Computed effective electron mass and band gap across crystals of four elements

What follows is a table of effective electron mass and band gap for 8 crystals of four elements, computed with PBE in the unnamed plane-wave code. Unlike the other columns, the mean atomic mass follows from the formula alone.

| crystal | mean atomic mass (u) | electron mass (mₑ) | band gap (eV) |
|---|---|---|---|
| Ga4In4As3P5 (Amm2) | 69.86 | 0.031 | 0.340 |
| Cs2RbGe3I9 (P-3m1) | 114.09 | 0.109 | 0.621 |
| Sr2ZrSnO6 (P4/mbm) | 48.12 | 0.375 | 2.715 |
| Tl2Cd2I3Cl3 (P-4m2) | 112.06 | 0.401 | 0.750 |
| Sr2TaSbO6 (I4/m) | 57.39 | 0.516 | 1.891 |
| Ca2TaSbO6 (I4/m) | 47.89 | 0.570 | 1.722 |
| CsLaHf2O6 (Amm2) | 72.48 | 0.758 | 3.413 |
| Ga2P3H3O9 (P6_3/m) | 22.32 | 0.782 | 5.154 |

For Ga4In4As3P5 the band gap is 0.340 eV, the smallest in the set, whereas Ga2P3H3O9 reaches 5.154 eV, the largest. By and large, the effective electron mass is larger for crystals whose band gap is larger. Against the tendency, Sr2ZrSnO6 and Ca2TaSbO6 stand the other way round in effective electron mass: Sr2ZrSnO6 has the larger band gap (2.715 eV vs. 1.722 eV), but an effective electron mass of 0.375 mₑ, which is smaller than 0.570 mₑ. For the 5 entries that contain oxygen, the mean band gap comes to 2.979 eV. The remaining crystals average 0.570 eV.